Band gaps of crystals that contain hafnium

Using GPAW with r2SCAN+D3(BJ), we computed the band gaps of 10 crystals that contain hafnium, and the table reports the results. Only the mean atomic mass is not a computed quantity here, as it is determined by the formula.

```
crystal     structure  mean atomic mass (u)  band gap (eV)
ZrHf2Se2S4       C2/m                  81.6           1.07
HfWTeS3          P3m1                  97.7           0.00
Hf2Te2C        I4/mmm                 124.8           0.00
HfSnS4           P2/m                  70.9           0.34
HfTiTe2Se2         Pm                 106.6           0.00
ZrHfS4            P-1                  66.3           1.23
HfSnSeS3         P3m1                  78.7           1.05
HfTe2            R-3m                 144.6           0.00
Hf2W2SeS7          Pm                  85.7           0.00
HfPtSe2S2        P3m1                  99.3           0.77
```

Taking only the 4 crystals that contain tellurium, the mean band gap comes to 0.00 eV. Over all other entries it is 0.74 eV. A larger band gap is mostly accompanied by a lower mean atomic mass in this set, though not in every case. Compared with HfSnS4, ZrHf2Se2S4 has a larger band gap (1.07 eV versus 0.34 eV) but a mean atomic mass that is higher (81.6 u versus 70.9 u), contrary to the general tendency.